For 13 point defects in crystals that contain titanium, the substitution energy and density of states near the Fermi level given below were obtained from r2SCAN calculations carried out in VASP.

```json
[
  {"crystal": "TiTaRu2", "crystal structure": "P4/mmm", "defect": "Zr-doped, cell of 32 atoms", "substitution energy (eV)": 0.506, "DOS within 0.4 eV of the Fermi level (states/eV per atom)": 0.95},
  {"crystal": "Zr2HfTiSi4", "crystal structure": "Pm", "defect": "Mo-doped, cell of 32 atoms", "substitution energy (eV)": 1.306, "DOS within 0.4 eV of the Fermi level (states/eV per atom)": 0.34},
  {"crystal": "Ti8C5", "crystal structure": "R-3m", "defect": "Mn-doped, cell of 26 atoms", "substitution energy (eV)": 1.199, "DOS within 0.4 eV of the Fermi level (states/eV per atom)": 0.46},
  {"crystal": "TiNb2N3", "crystal structure": "Cmcm", "defect": "Bi-doped, cell of 24 atoms", "substitution energy (eV)": 8.055, "DOS within 0.4 eV of the Fermi level (states/eV per atom)": 0.33},
  {"crystal": "HfTi7N4", "crystal structure": "Amm2", "defect": "C-doped, cell of 24 atoms", "substitution energy (eV)": 1.910, "DOS within 0.4 eV of the Fermi level (states/eV per atom)": 0.47},
  {"crystal": "Ti6Ga2C", "crystal structure": "P4/mmm", "defect": "W-doped, cell of 36 atoms", "substitution energy (eV)": 0.483, "DOS within 0.4 eV of the Fermi level (states/eV per atom)": 0.91},
  {"crystal": "HfTiC", "crystal structure": "Cmmm", "defect": "Zr-doped, cell of 24 atoms", "substitution energy (eV)": 0.401, "DOS within 0.4 eV of the Fermi level (states/eV per atom)": 0.55},
  {"crystal": "Ti5Nb", "crystal structure": "P6/mmm", "defect": "Zr-doped, cell of 36 atoms", "substitution energy (eV)": 0.263, "DOS within 0.4 eV of the Fermi level (states/eV per atom)": 1.15},
  {"crystal": "Ti", "crystal structure": "P6/mmm", "defect": "Mn-doped, cell of 36 atoms", "substitution energy (eV)": 0.581, "DOS within 0.4 eV of the Fermi level (states/eV per atom)": 1.05},
  {"crystal": "Ti2GaAs3", "crystal structure": "P-6m2", "defect": "Ge-doped, cell of 24 atoms", "substitution energy (eV)": 0.518, "DOS within 0.4 eV of the Fermi level (states/eV per atom)": 0.54},
  {"crystal": "TiS", "crystal structure": "WC type", "defect": "Mo-doped, cell of 36 atoms", "substitution energy (eV)": 2.417, "DOS within 0.4 eV of the Fermi level (states/eV per atom)": 0.35},
  {"crystal": "Ti3Sb", "crystal structure": "Pm-3n", "defect": "In-doped, cell of 32 atoms", "substitution energy (eV)": 0.996, "DOS within 0.4 eV of the Fermi level (states/eV per atom)": 1.38},
  {"crystal": "TiWC2", "crystal structure": "R-3m", "defect": "Cl-doped, cell of 52 atoms", "substitution energy (eV)": 1.410, "DOS within 0.4 eV of the Fermi level (states/eV per atom)": 0.29}
]
```

- The highest density of states near the Fermi level in the table belongs to In-doped Ti3Sb (1.38 states/eV per atom), the lowest density of states near the Fermi level to Cl-doped TiWC2 (0.29 states/eV per atom).
- A higher substitution energy is, for most entries, accompanied by a lower density of states near the Fermi level.
- The trend does not hold for In-doped Ti3Sb and Zr-doped HfTiC. Although the substitution energy of In-doped Ti3Sb, 0.996 eV, is higher than that of Zr-doped HfTiC, 0.401 eV, the density of states near the Fermi level of In-doped Ti3Sb (1.38 states/eV per atom) is higher than that of Zr-doped HfTiC (0.55 states/eV per atom).

Only neutral defects are treated, and their energies assume that atoms are exchanged with the pure elements.